Using GPAW 26.7.0 and r2SCAN, the effective electron mass and minimum direct gap were calculated for 10 crystals of space group Fd-3m. The results are tabulated below. The mean atomic mass given in the table is derived from the composition alone.

| crystal | mean atomic mass (u) | electron mass (mₑ) | minimum direct gap (eV) |
|---|---|---|---|
| SiO2 | 20.03 | 0.6 | 6.1 |
| Sc2Si2O7 | 23.46 | 1.8 | 4.4 |
| Si3N4 | 20.04 | 0.4 | 4.1 |
| TiO2 | 26.62 | 1.0 | 3.8 |
| Sn2Bi2O7 | 69.76 | 0.4 | 3.5 |
| GeO2 | 34.88 | 0.3 | 3.4 |
| La2Ti2O7 | 44.14 | 1.0 | 3.3 |
| Ge3N4 | 39.13 | 0.4 | 2.7 |
| In2Ge2O7 | 44.26 | 0.2 | 2.1 |
| Sn3N4 | 58.88 | 0.1 | 0.9 |

Of all entries, Sc2Si2O7 shows the largest effective electron mass (1.8 mₑ). At the other end stands Sn3N4, with 0.1 mₑ. In general, the minimum direct gap rises with the effective electron mass, though not in every case. A case that does not fit is the comparison of La2Ti2O7 (effective electron mass 1.0 mₑ, minimum direct gap 3.3 eV) with Si3N4 (effective electron mass 0.4 mₑ, minimum direct gap 4.1 eV), where the larger effective electron mass is accompanied by a smaller minimum direct gap. A mean effective electron mass of 0.3 mₑ is found for the 3 crystals that contain germanium, against 0.8 mₑ for all other entries.